Calculated density of states near the Fermi level and density of crystals of space group Fm-3m

The table below lists the density of states near the Fermi level and density of 11 crystals of space group Fm-3m, calculated with LDA in SIESTA.

```
crystal    DOS within 0.2 eV of the Fermi level (states/eV per atom)  density (g/cm³)
Ba2ZrMoO6                                                        0.4              6.9
Ba2TaRuO6                                                        0.5              8.5
Ba2MgWS6                                                         0.3              5.1
Li3In                                                            0.4              3.3
V3W                                                              1.3             10.5
Cu3Sb                                                            0.3              9.2
TiRh7                                                            0.8             11.9
Nb3W                                                             1.0             11.5
AgW3                                                             1.2             17.4
TiIr7                                                            0.6             20.9
Nb3Ru                                                            0.6              9.8
```

Split by whether they contain tungsten, the crystals give mean values of density of states near the Fermi level of 0.9 states/eV per atom for the 4 that do and 0.5 states/eV per atom for those that do not. Where the density of states near the Fermi level is higher, the density is in most cases higher too. This does not hold for V3W and TiIr7. The density of states near the Fermi level of V3W is higher (1.3 states/eV per atom against 0.6 states/eV per atom), while its density is lower (10.5 g/cm³ against 20.9 g/cm³). Ba2ZrMoO6 and Cu3Sb also depart from the tendency. The density of states near the Fermi level of Ba2ZrMoO6 is higher (0.4 states/eV per atom versus 0.3 states/eV per atom), but its density of 6.9 g/cm³ is lower than the 9.2 g/cm³ of Cu3Sb.